For this part of the report we calculated the volume per atom, density and formation energy of 9 crystals that contain silver using PBEsol in VASP, and the results are collected in the table. The mean atomic mass in the table is not a calculated result, since it follows directly from the formula.

| crystal | volume per atom (Å³) | mean atomic mass (u) | density (g/cm³) | formation energy (eV/atom) |
|---|---|---|---|---|
| NiAgIr2 (P3m1) | 13.916 | 138 | 16.4 | 0.24 |
| Nb2CuAg (P4mm) | 16.143 | 89 | 9.2 | 0.21 |
| Ag2PtH2 (Immm) | 11.375 | 83 | 12.1 | 0.08 |
| In2Ag9Au (P4/mmm) | 17.376 | 116 | 11.1 | −0.06 |
| AlAg (WC type) | 16.173 | 67 | 6.9 | −0.08 |
| CuAgO (P4_322) | 14.987 | 62 | 6.9 | −0.26 |
| KSc2AgTe4 (P2/m) | 28.360 | 93 | 5.5 | −0.94 |
| LiAgSb2O6 (R32) | 11.355 | 45 | 6.6 | −1.36 |
| La3AgSiS7 (P6_3) | 22.095 | 65 | 4.9 | −1.66 |

Crystals with a higher density mostly also have a higher formation energy. Ag2PtH2 and Nb2CuAg depart from this pattern. The density is higher for Ag2PtH2 (12.1 g/cm³) than for Nb2CuAg (9.2 g/cm³), yet the formation energy of Ag2PtH2, at 0.08 eV/atom, is lower than the 0.21 eV/atom found for Nb2CuAg. The formation energy ranges from −1.66 eV/atom for La3AgSiS7 up to 0.24 eV/atom for NiAgIr2.

One limitation is that calculations like this say nothing about whether each crystal can be made. Some are so far only on paper.